Let me start with what is in the table: 12 films with (11-20) faces and their electron affinity, minimum direct gap and ionisation energy, each value from a GPAW calculation with r2SCAN+D3(BJ). For the structures, we used ones already relaxed with PBEsol, a separate method from the one used here.

```
crystal          crystal structure             film  electron affinity (eV)  minimum direct gap (eV)  ionisation energy (eV)
SrSi2(11-20)                  R-3m            5.8 Å                     1.9                    0.186                    2.09
GeSiC2(11-20)                  R3m  9.5 Å, H-capped                     2.5                    2.508                    4.96
SiGeSn2(11-20)                 R3m  4.3 Å, H-capped                     3.0                    2.190                    5.07
AlCuTe2(11-20)                P3m1            4.2 Å                     3.3                    1.972                    5.31
AlGa2As3(11-20)               P3m1            4.0 Å                     3.6                    2.141                    5.62
AlP(11-20)                wurtzite            3.9 Å                     3.7                    2.740                    6.24
NaBiSe2(11-20)                 R3m            9.8 Å                     3.7                    1.703                    5.40
In2AsP(11-20)                 P3m1            8.4 Å                     3.8                    1.671                    5.47
Ga3As2P(11-20)                P3m1            7.9 Å                     4.0                    1.786                    5.36
GaAlP2(11-20)                  R3m            7.7 Å                     4.3                    1.985                    5.86
CsBrF6(11-20)                  R-3           11.9 Å                     4.3                    4.105                    8.42
BeSiP2(11-20)                  R3m           10.8 Å                     5.1                    1.089                    5.48
```

Of all the crystals here, BeSiP2(11-20) gives the largest electron affinity, 5.1 eV, and SrSi2(11-20) the smallest electron affinity, 1.9 eV. Broadly, crystals with a higher ionisation energy also have a larger electron affinity, though not every pair follows this.

Take AlGa2As3(11-20) and Ga3As2P(11-20), though. The ionisation energy of AlGa2As3(11-20) is higher, 5.62 eV to 5.36 eV, but its electron affinity, at 3.6 eV, is smaller than the 4.0 eV of Ga3As2P(11-20). On average, the 5 crystals that contain phosphorus come to an electron affinity of 4.2 eV, while the remaining crystals average 3.2 eV.